**Lattice parameter a and density of crystals of space group I-42m that contain germanium**

For this table we took 8 crystals of space group I-42m that contain germanium and ran SevenNet-0 calculations in SevenNet to get their lattice parameter a and density. The mean atomic mass in the table was not a calculated result. It followed directly from the formula.

```
crystal     a (Å)  density (g/cm³)  mean atomic mass (u)
Si7Ge       5.497             2.69                 33.65
FeCu2GeS4   5.327             4.25                 47.98
ZnCu2GeS4   5.345             4.28                 49.17
ZrHf2GeO8   5.027             8.05                 54.07
ZnAg2GeS4   5.408             4.52                 60.25
Si3Ge4Sn    5.721             4.38                 61.69
Cu2HgGeS4   5.589             5.36                 66.07
Ag2HgGeSe4  5.999             6.03                100.61
```

Of all the crystals, Ag2HgGeSe4 had the largest lattice parameter a, 5.999 Å, and ZrHf2GeO8 had the smallest lattice parameter a, 5.027 Å. As a tendency rather than a strict rule, the crystals with the higher mean atomic masses also had the larger lattice parameters a. ZrHf2GeO8 and Si7Ge were among the cases that broke the trend. With 54.07 u, ZrHf2GeO8 had a mean atomic mass that was higher than the 33.65 u of Si7Ge, and still its lattice parameter a of 5.027 Å was smaller than the 5.497 Å of Si7Ge.